For 12 crystals of space group Pm-3m that contain nitrogen, the mean nearest-neighbour distance, density and bulk modulus were calculated with PBEsol using VASP and are given below. The column of mean atomic mass is taken from the formulae and does not depend on the calculations.

\begin{tabular}{lrrrr}
\hline
crystal & mean nearest-neighbour distance (Å) & mean atomic mass (u) & density (g/cm³) & bulk modulus (GPa) \\
\hline
Hf3TiN4 & 2.2177 & 80 & 12.2 & 291.66 \\
Lu3TiN4 & 2.2942 & 79 & 10.8 & 205.84 \\
YTi3N4 & 2.1944 & 36 & 5.7 & 248.86 \\
Mg4N & 2.3733 & 22 & 2.2 & 64.98 \\
Nb3MoN4 & 2.1789 & 54 & 8.6 & 341.90 \\
Cr3GaN & 2.0452 & 48 & 7.4 & 261.83 \\
Al4P3N & 2.4248 & 27 & 3.1 & 124.20 \\
Cd4N & 2.4860 & 93 & 8.0 & 73.78 \\
HfCr3N4 & 2.1206 & 49 & 8.5 & 258.53 \\
Sc3NbN4 & 2.2122 & 35 & 5.4 & 248.41 \\
NbIn3N4 & 2.3049 & 62 & 8.4 & 194.60 \\
Mg3GaN & 2.3052 & 31 & 3.4 & 78.55 \\
\hline
\end{tabular}

A higher bulk modulus is in general accompanied by a smaller mean nearest-neighbour distance. One departure is seen for Hf3TiN4, whose bulk modulus of 291.66 GPa is higher than the 248.86 GPa of YTi3N4, while its mean nearest-neighbour distance of 2.2177 Å is larger than the 2.1944 Å of YTi3N4. With 2.4860 Å, the mean nearest-neighbour distance of Cd4N is the largest in the table. That of Cr3GaN, 2.0452 Å, is the smallest.